Crystals of space group P2/m that contain nitrogen: lattice parameter a and lattice parameter b

Here we have 10 crystals of space group P2/m that contain nitrogen, and for each one the lattice parameter a and lattice parameter b were calculated with PBEsol, using GPAW.

| crystal | a (Å) | b (Å) |
|---|---|---|
| ScAl2InN4 | 5.2470 | 3.06 |
| TiTa2NbN4 | 5.3017 | 3.07 |
| YScAl2N4 | 5.3184 | 3.12 |
| HfTa2NbN4 | 5.3991 | 3.12 |
| ZrTa2NbN4 | 5.4004 | 3.12 |
| YScAlInN4 | 5.4173 | 3.23 |
| ScAlIn2N4 | 5.4610 | 3.17 |
| ZrHf2N2 | 5.5560 | 3.21 |
| LuScIn2N4 | 5.5687 | 3.30 |
| Y2ScInN4 | 5.7340 | 3.34 |

If you run down the column, Y2ScInN4 has the largest lattice parameter a at 5.7340 Å, and ScAl2InN4 has the smallest at 5.2470 Å. The lattice parameter a and the lattice parameter b go the same way on the whole, in that the larger the one, the larger the other, as a rule rather than without fail. An exception is ScAlIn2N4: its lattice parameter a is larger than that of YScAlInN4 (5.4610 Å against 5.4173 Å), yet its lattice parameter b is smaller (3.17 Å against 3.23 Å). For TiTa2NbN4 5.3017 Å, ZrTa2NbN4 5.4004 Å, HfTa2NbN4 5.3991 Å, where one element moves down a group and nothing else changes, the lattice parameter a is not monotonic. The mean lattice parameter a is 5.3609 Å for the 4 crystals that contain aluminium and 5.4933 Å for all the rest.